**The bulk modulus, Young's modulus and mean nearest-neighbour distance of crystals that contain selenium**

Calculations with PET-MAD-S 1.6 in UPET provided the bulk modulus, Young's modulus and mean nearest-neighbour distance of 12 crystals that contain selenium, which are listed in the table below.

```
crystal,structure,bulk modulus (GPa),Young's modulus (GPa),mean nearest-neighbour distance (Å)
Y4Te2Se,R-3m,56.7,75,3.0003
Cd3HgTe3Se,R3m,40.0,34,2.7764
Cd3Hg3Te4Se2,P3m1,40.6,35,2.7654
Zn3Cd4Te6Se,Cm,42.3,46,2.6638
BaTiAg2Se4,I222,36.2,35,2.5766
Mg3CdTeSeS2,Pmm2,49.3,48,2.5379
In2Se2S,P1,25.1,35,2.5253
ZnGaAgSe3,Cm,55.4,55,2.4452
TlCuSeS,P-4,61.7,56,2.4032
CuGeAsSe,R3m,66.1,80,2.3704
Ga2InCu3Se3S3,P31m,66.6,62,2.3349
GeSeS,Pc,22.6,37,2.2785
```

For most pairs of crystals, the one with the higher bulk modulus also has the higher Young's modulus. The trend does not hold for Cd3HgTe3Se and GeSeS. Although the bulk modulus of Cd3HgTe3Se is higher, at 40.0 GPa compared with 22.6 GPa, its Young's modulus is lower: 34 GPa against 37 GPa. Splitting the table by whether the crystals contain copper gives a mean Young's modulus of 66 GPa for those 3 and 44 GPa for the rest.